## Table of gap between filled and empty levels and maximum atomic spin moment for bismuth-doped crystals that contain oxygen

The table below lists the gap between filled and empty levels and maximum atomic spin moment of 9 bismuth-doped crystals that contain oxygen, all calculated with PBE in CP2K 2026.2. We did not relax the structures with the same method. They had been relaxed with PBEsol before these calculations.

```json
[
  {"crystal": "ZrHfO4", "crystal structure": "P2_1/m", "defect": "Bi-doped, cell of 24 atoms", "gap between filled and empty levels (eV)": 0.000, "max. spin moment of an atom (μB)": 0.246},
  {"crystal": "HfSiGeSnO8", "crystal structure": "Imm2", "defect": "Bi-doped, cell of 48 atoms", "gap between filled and empty levels (eV)": 0.000, "max. spin moment of an atom (μB)": 0.208},
  {"crystal": "Sr3HfTi2O9", "crystal structure": "Cmmm", "defect": "Bi-doped, cell of 30 atoms", "gap between filled and empty levels (eV)": 0.155, "max. spin moment of an atom (μB)": 0.356},
  {"crystal": "ZrO2", "crystal structure": "P4_2/nmc", "defect": "Bi-doped, cell of 24 atoms", "gap between filled and empty levels (eV)": 0.280, "max. spin moment of an atom (μB)": 0.188},
  {"crystal": "NiSb2O4", "crystal structure": "P4_2/mbc", "defect": "Bi-doped, cell of 28 atoms", "gap between filled and empty levels (eV)": 0.353, "max. spin moment of an atom (μB)": 1.562},
  {"crystal": "SiGe2SnO8", "crystal structure": "C2", "defect": "Bi-doped, cell of 24 atoms", "gap between filled and empty levels (eV)": 0.410, "max. spin moment of an atom (μB)": 0.287},
  {"crystal": "Sr2TiO4", "crystal structure": "I4/mmm", "defect": "Bi-doped, cell of 35 atoms", "gap between filled and empty levels (eV)": 0.413, "max. spin moment of an atom (μB)": 0.367},
  {"crystal": "SiGeO4", "crystal structure": "C222_1", "defect": "Bi-doped, cell of 24 atoms", "gap between filled and empty levels (eV)": 0.560, "max. spin moment of an atom (μB)": 0.284},
  {"crystal": "TiSiO4", "crystal structure": "F-43m", "defect": "Bi-doped, cell of 24 atoms", "gap between filled and empty levels (eV)": 0.577, "max. spin moment of an atom (μB)": 0.242}
]
```

Of the crystals in the table, 3 contain hafnium. Their mean gap between filled and empty levels is 0.052 eV, while the others have a mean of 0.432 eV. Taken side by side, the gap between filled and empty levels and the maximum atomic spin moment of these crystals scatter without a clear pattern.